We calculated the band gap, mean nearest-neighbour distance and refractive index of 9 crystals of three elements at the PBEsol level with Quantum ESPRESSO 7.5. The values are listed in the table below.

```
crystal              band gap (eV)  mean nearest-neighbour distance (Å)  long-wavelength refractive index
ScAl3N4 (P-43m)                3.2                               1.9328                             2.328
Tl2SiF6 (Fm-3m)                4.8                               1.9927                             1.629
CaMg3F8 (Pm-3m)                6.2                               2.1813                             1.492
CaMgF4 (P4/mmm)                6.2                               2.2160                             1.506
LaYO3 (R-3c)                   4.2                               2.2454                             2.155
LaOF (half-Heusler)            5.0                               2.4667                             1.951
Na2TiCl6 (Fm-3m)               1.9                               2.5547                             1.954
Na3SbS4 (I-43m)                1.8                               2.5677                             2.253
Sr2HN (P-3m1)                  1.7                               2.6077                             2.484
```

As a rule, though not in every case, the band gap is smaller for crystals whose refractive index is higher. ScAl3N4 and Na2TiCl6 depart from this trend: ScAl3N4 has the higher refractive index (2.328 against 1.954), yet its band gap is larger (3.2 eV against 1.9 eV). Across the table, the refractive index is highest for Sr2HN (2.484) and lowest for CaMg3F8 (1.492). LaOF and Na2TiCl6 have almost the same refractive index (1.951 and 1.954) but clearly different values of band gap (5.0 eV and 1.9 eV). The 4 crystals that contain fluorine have a mean refractive index of 1.645, compared with 2.235 for the remainder.